Minimum direct gaps of crystals that contain oxygen

This page collects calculated minimum direct gaps for 12 crystals that contain oxygen. The calculations were carried out in GPAW at the HSE06@PBE level. Prior to these calculations, the structures were relaxed with PBEsol. The mean atomic mass is not a calculated result but follows from the formula.

| crystal | structure | minimum direct gap (eV) | mean atomic mass (u) |
|---|---|---|---|
| BPO4 | I-4 | 9.639 | 17.6 |
| MgSiO3 | R-3 | 8.083 | 20.1 |
| MgAgPO4 | Cmcm | 4.637 | 32.4 |
| LuYAl2O6 | P4/mmm | 5.509 | 41.4 |
| MgAg2SiO4 | I-4 | 2.682 | 41.5 |
| ZrGeO3 | Amm2 | 4.174 | 42.4 |
| Y2O3 | P6/mmm | 3.966 | 45.2 |
| Sb2O3 | P-42_1c | 2.799 | 58.3 |
| SrSnCO | P3m1 | 1.374 | 58.6 |
| CsLaSn2O6 | I-42m | 2.512 | 60.5 |
| BaZr3Pb2O9 | Amm2 | 4.513 | 64.6 |
| Ta2Sn2Pb4O13 | Imm2 | 3.097 | 77.9 |

Crystals with a larger minimum direct gap tend to have a lower mean atomic mass. This does not hold for every pair. BaZr3Pb2O9 has a larger minimum direct gap than MgAg2SiO4 (4.513 eV against 2.682 eV), but a higher mean atomic mass (64.6 u against 41.5 u). For BPO4, a minimum direct gap of 9.639 eV is calculated, which is the largest in the table. The smallest minimum direct gap is that of SrSnCO, 1.374 eV. Averaged over the 3 crystals that contain tin, the minimum direct gap is 2.328 eV. For the remaining crystals, the average is 5.111 eV. Calculations like these leave open whether all listed crystals can be made, since some of them exist only on paper.